## Point defects in crystals that contain oxygen: outward shift of the neighbours, gap between filled and empty levels and defect formation energy

The data cover 6 point defects in crystals that contain oxygen. Their outward shift of the neighbours, gap between filled and empty levels and defect formation energy were computed in VASP at the PBEsol level.

| crystal | crystal structure | defect | mean outward shift of neighbours (Å) | gap between filled and empty levels (eV) | defect formation energy (eV) |
|---|---|---|---|---|---|
| YScTa2O8 | P2 | Ta vacancy (site 1 of 2), cell of 23 atoms | 0.29 | 0.000 | 17.6 |
| MnRh2O4 | spinel | Rh vacancy, cell of 27 atoms | 0.19 | 0.000 | 0.2 |
| Na3Ag3I2O2 | P-4m2 | Ag vacancy (10-fold site), cell of 29 atoms | 0.12 | 0.000 | 0.7 |
| LiNO3 | R-3c | N-on-Li antisite, cell of 40 atoms | 0.12 | 0.271 | 10.3 |
| MgZn3O4 | Amm2 | Zn-on-Mg antisite, cell of 32 atoms | 0.01 | 0.993 | 2.4 |
| YTaO4 | P2/c | Ta-on-Y antisite, cell of 24 atoms | -0.21 | 0.213 | 5.7 |

A larger gap between filled and empty levels tends to go with a smaller outward shift of the neighbours. The rule does not hold for every pair. The N-on-Li antisite in LiNO3 and the Ta-on-Y antisite in YTaO4 form an exception. The gap between filled and empty levels of the N-on-Li antisite in LiNO3 is 0.271 eV, against 0.213 eV for the Ta-on-Y antisite in YTaO4. The outward shift of the neighbours of the N-on-Li antisite in LiNO3 is 0.12 Å, which is larger than the -0.21 Å of the Ta-on-Y antisite in YTaO4.